Calculated Fermi velocity and density of states near the Fermi level of crystals of the CsCl type

Using Elk with PBE, the Fermi velocity and density of states near the Fermi level were calculated for 9 crystals of the CsCl type, and the table below gives the values. Derived from the formula alone, the mean atomic mass is not a calculated result.

| crystal | mean Fermi velocity (×10⁵ m/s) | DOS within 0.2 eV of the Fermi level (states/eV per atom) | mean atomic mass (u) |
|---|---|---|---|
| LaBi | 3.21 | 0.9 | 174 |
| BaHg | 6.35 | 0.7 | 169 |
| SrHg | 6.13 | 0.7 | 144 |
| CaHg | 7.55 | 0.6 | 120 |
| AgSn | 11.63 | 0.4 | 113 |
| LiPb | 13.79 | 0.4 | 107 |
| RuMo | 3.29 | 2.1 | 99 |
| AlRh | 5.50 | 0.3 | 65 |
| AlRu | 5.46 | 0.8 | 64 |

Where the Fermi velocity is higher, the density of states near the Fermi level is mostly lower. For CaHg and AlRh the tendency does not hold. With 7.55 ×10⁵ m/s, the Fermi velocity of CaHg is higher than the 5.50 ×10⁵ m/s of AlRh, yet its density of states near the Fermi level, 0.6 states/eV per atom, is higher than 0.3 states/eV per atom. Of all the entries, LiPb reaches the highest Fermi velocity and LaBi the lowest Fermi velocity, at 13.79 ×10⁵ m/s and 3.21 ×10⁵ m/s respectively.